# Computed volume per atom and shear modulus, crystals of four elements

For each of 14 crystals of four elements, the volume per atom and shear modulus were calculated with MACE-MPA-0 using MACE and are given in the table below.

```
crystal	volume per atom (Å³)	shear modulus (GPa)
Ta3MoSi4Ge4 (I4mm)	15.09	111.42
LaAl2SbO6 (P4/mmm)	10.93	107.64
Y6ScAlN8 (P2/m)	13.61	102.77
Ti3Ir3Si2Ge (P-6)	14.78	89.98
TiNbIr2O8 (Cmmm)	11.43	73.30
CaTaB4C4 (P4/m)	8.98	72.20
Zr2HfW3N6 (P3)	11.64	56.20
Y2SiGeO7 (Pm)	13.83	53.13
CaMgHfGe2 (Cmmm)	20.89	49.60
Au3Pt3WMo (I4mm)	16.73	45.43
Ga3In3AsP5 (Cm)	24.31	31.65
BaSrIn2As2 (Pm)	31.24	21.05
SrMnPbBi (I4/mmm)	30.11	15.42
InCd2AgSe4 (Cm)	29.77	11.71
```

- Ta3MoSi4Ge4 has the highest shear modulus in the table, 111.42 GPa, and InCd2AgSe4 the lowest, 11.71 GPa.
- Crystals with a higher shear modulus mostly have a smaller volume per atom.
- One exception is Ta3MoSi4Ge4 against CaTaB4C4: Ta3MoSi4Ge4 has the higher shear modulus (111.42 GPa against 72.20 GPa), yet its volume per atom is larger (15.09 Å³ against 8.98 Å³).
- The 3 crystals that contain indium have a mean shear modulus of 21.47 GPa. The others average 70.64 GPa.